**Crystals that contain titanium compared by band gap and effective hole mass**

The table lists the band gap and effective hole mass of 6 crystals that contain titanium. All values were calculated with r2SCAN in VASP 6.6.1. All calculations start from structures that had been relaxed with r2SCAN+D3(BJ).

| crystal | band gap (eV) | hole mass (mₑ) |
|---|---|---|
| ZrTiSe2S2 (P3m1) | 0.32 | 0.2 |
| TiSn2SeS5 (P3m1) | 0.44 | 0.6 |
| HfTiS4 (P2/m) | 0.54 | 0.6 |
| TiSn2S6 (C2/m) | 0.61 | 0.7 |
| TiBr3Cl (C2) | 1.88 | 1.1 |
| TiBr4 (C2/c) | 1.90 | 1.0 |

TiBr4 has the largest band gap in the table, at 1.90 eV. ZrTiSe2S2 has the smallest, at 0.32 eV. Crystals with a larger band gap mostly have a larger effective hole mass as well. The tendency has exceptions. Compare TiBr4 with TiBr3Cl. The band gap of TiBr4 is larger, at 1.90 eV versus 1.88 eV. Its effective hole mass, at 1.0 mₑ versus 1.1 mₑ, is smaller all the same.